## Outward shift of the neighbours, defect formation energy and maximum shift of a host atom calculated for point defects in crystals that contain cadmium

The table summarizes the outward shift of the neighbours, defect formation energy and maximum shift of a host atom computed for 10 point defects in crystals that contain cadmium, using the PET-MAD-S 1.6 method as implemented in UPET.

```
crystal,crystal structure,defect,mean outward shift of neighbours (Å),defect formation energy (eV),max. shift of a host atom (Å)
Mg2ZnCdO4,P4/mmm,"Mg vacancy, cell of 31 atoms",0.165,6.449,0.2
Zn3Cd2S5,R3m,"S vacancy (site 2 of 5), cell of 29 atoms",-0.020,3.669,0.7
Cd2TeSe,C222,"Cd vacancy, −3.6% biaxial strain in the (110) plane, cell of 31 atoms",-0.281,2.449,0.4
Cd2NF,R-3m,"Cd vacancy, cell of 27 atoms",0.282,1.448,0.4
Na2CdSn,P6_3/mmc,"Cd-on-Sn antisite, cell of 32 atoms",-0.040,0.998,0.0
NaScCdHg,P4mm,"Na-on-Cd antisite, cell of 32 atoms",0.040,0.688,0.1
Li3Cd,Fm-3m,"Cd-on-Li antisite (next to 8 Li), cell of 32 atoms",-0.023,0.454,0.0
Sc6InCd,P-6m2,"Cd-on-Sc antisite (site 2 of 2), cell of 24 atoms",-0.011,-0.109,0.1
Cd2SeS,P4/mmm,"S-on-Se antisite, cell of 32 atoms",-0.054,-0.237,0.1
Zn2CdHgS4,P3m1,"Cd-on-Hg antisite, cell of 32 atoms",-0.014,-1.240,0.0
```

The largest outward shift of the neighbours is found for the Cd vacancy in Cd2NF (0.282 Å), the smallest for the Cd vacancy in Cd2TeSe (−0.281 Å). The defect formation energy and the outward shift of the neighbours of the listed crystals do not appear to be correlated in any clear way.

The defects considered are neutral, and the pure elements serve as reference for the exchanged atoms in their energies.